Minimum optical phonon frequency, volume per atom and maximum zone-centre phonon frequency without LO shift of crystals that contain magnesium

Here we give the minimum optical phonon frequency, volume per atom and maximum zone-centre phonon frequency without LO shift for 7 crystals that contain magnesium. These are calculated values, obtained with LDA in the unnamed plane-wave code.

\begin{tabular}{lrrr}
\hline
crystal & min. optical phonon at Γ (cm⁻¹) & volume per atom (Å³) & max. phonon at Γ, no LO shift (cm⁻¹) \\
\hline
SrMg2 (P6\_3/mmc) & 64.0 & 29.1 & 250 \\
Mg2AgAu (Heusler) & 81.4 & 16.7 & 265 \\
Mg4As2Se (P4/mmm) & 19.2 & 21.9 & 278 \\
YMg2 (P6\_3/mmc) & 64.3 & 24.3 & 332 \\
MgBe2As2 (P-3m1) & 98.7 & 15.2 & 489 \\
MgBe2N2 (P-3m1) & 334.2 & 7.3 & 811 \\
Mg2C3 (Pnnm) & 101.2 & 12.1 & 1779 \\
\hline
\end{tabular}

Sorting the table by volume per atom shows the minimum optical phonon frequency mostly decreasing as the volume per atom increases. The rule does not hold for every pair. Although SrMg2 has the larger volume per atom (29.1 Å³, compared with 21.9 Å³ for Mg4As2Se), its minimum optical phonon frequency of 64.0 cm⁻¹ is higher than the 19.2 cm⁻¹ of Mg4As2Se. The minimum optical phonon frequency ranges from 19.2 cm⁻¹ for Mg4As2Se to 334.2 cm⁻¹ for MgBe2N2. As is usual for LDA, the calculated volumes tend to be slightly too small, and the densities correspondingly slightly too high.